## Table of mean nearest-neighbour distance, band gap and elastic constant C12 for a set of crystals of space group I-42m

The following table gives calculated values for 14 crystals of space group I-42m. The mean nearest-neighbour distance, band gap and elastic constant C12 were computed with PBEsol, and all runs were performed with the unnamed code.

```
crystal     mean nearest-neighbour distance (Å)  band gap (eV)  C12 (GPa)
Zr3GeO8                                   1.945           4.06     185.37
Be2AlCuS4                                 2.154           2.20      68.83
KMg2GaS4                                  2.415           2.60      45.79
Al4SbAsP2                                 2.436           0.82      55.44
Zn2AlAgSe4                                2.436           1.04      53.46
MgCd2HgS4                                 2.477           1.12      53.31
Ga4GeSb2Se                                2.513           0.00      39.92
Li2HgSiTe4                                2.603           0.85      28.96
CdAg2SiTe4                                2.626           0.23      41.77
Mg2GaAgTe4                                2.685           1.18      36.43
In4GeSb2Se                                2.689           0.00      35.91
Ca2AlAgTe4                                2.748           1.59      32.73
InAgHg2Te4                                2.771           0.00      37.70
In2HgTe4                                  2.815           0.40      25.91
```

- The elastic constant C12 ranges from 25.91 GPa for In2HgTe4 to 185.37 GPa for Zr3GeO8.
- A higher elastic constant C12 is, for the most part, accompanied by a smaller mean nearest-neighbour distance.
- The comparison of InAgHg2Te4 with Li2HgSiTe4 runs against this tendency. Although the elastic constant C12 of InAgHg2Te4 is higher, at 37.70 GPa compared with 28.96 GPa, its mean nearest-neighbour distance of 2.771 Å is larger than the 2.603 Å of Li2HgSiTe4.
- Taking separately the 3 crystals that contain germanium, one obtains a mean elastic constant C12 of 87.07 GPa. The other crystals give a mean of 43.67 GPa.

As a rule, PBEsol yields band gaps that are smaller than measured ones.